We calculated the density, mean nearest-neighbour distance and minimum direct gap of 13 crystals of two elements with WC, using SIESTA, and the results are collected in the table. The mean atomic mass in the table is taken from the formula rather than from the calculations.

| crystal | structure | density (g/cm³) | mean nearest-neighbour distance (Å) | mean atomic mass (u) | minimum direct gap (eV) |
|---|---|---|---|---|---|
| SiO2 | rutile | 4.201 | 1.77 | 20.03 | 5.2 |
| SrC2 | P-1 | 3.314 | 1.78 | 37.21 | 2.3 |
| B6P | R-3m | 2.549 | 1.78 | 13.69 | 2.4 |
| ZrO2 | I4_1/amd | 4.770 | 2.07 | 41.07 | 4.0 |
| GaN | NiAs type | 7.032 | 2.15 | 41.87 | 1.4 |
| Cu2Se | Pn-3m | 4.851 | 2.25 | 68.69 | 1.6 |
| Si11Ge | P3m1 | 2.562 | 2.37 | 31.80 | 1.2 |
| Si3Ge | Pmma | 3.093 | 2.38 | 39.22 | 0.5 |
| Si7Ge9 | Pm | 4.023 | 2.40 | 53.14 | 0.2 |
| GeSe2 | P3_121 | 4.786 | 2.43 | 76.86 | 0.9 |
| ZnS | NiAs type | 4.933 | 2.54 | 48.72 | 1.9 |
| CdSe2 | Pa-3 | 6.172 | 2.56 | 90.12 | 0.8 |
| LaBr3 | P6_3/m | 5.164 | 3.08 | 94.66 | 3.1 |

No crystal in the table exceeds LaBr3 in mean nearest-neighbour distance, which reaches 3.08 Å there, and none falls below SiO2, at 1.77 Å. On the whole, crystals with a higher mean atomic mass also have a larger mean nearest-neighbour distance, though the pattern is not without exceptions. The tendency does not always hold. For ZrO2 the mean atomic mass is 41.07 u, for Si11Ge it is 31.80 u. The mean nearest-neighbour distance of ZrO2 is 2.07 Å, which is smaller than the 2.37 Å of Si11Ge.